The table lists the maximum zone-centre phonon frequency without LO shift and c-axis lattice thermal conductivity at 300 K of 6 crystals of space group I4/mmm, calculated with PET-OMat-S in UPET.

```
crystal,"max. phonon at Γ, no LO shift (cm⁻¹)",c-axis lattice thermal conductivity at 300 K (W/(m K))
Li2CN2,2042,13.20
K6SeS2,195,1.37
Li6SeS2,467,4.47
Sc2InN3,559,9.46
Na6SeS2,248,1.99
Ba2SnO4,556,2.69
```

A higher c-axis lattice thermal conductivity at 300 K tends to go with a higher maximum zone-centre phonon frequency without LO shift. One exception is Li6SeS2. Its c-axis lattice thermal conductivity at 300 K is higher than that of Ba2SnO4, 4.47 W/(m K) against 2.69 W/(m K), but its maximum zone-centre phonon frequency without LO shift is lower, 467 cm⁻¹ against 556 cm⁻¹. Averaged over the 3 crystals that contain sulfur, the c-axis lattice thermal conductivity at 300 K is 2.61 W/(m K), against 8.45 W/(m K) for the others. The highest c-axis lattice thermal conductivity at 300 K in the table belongs to Li2CN2, 13.20 W/(m K), the lowest to K6SeS2, 1.37 W/(m K).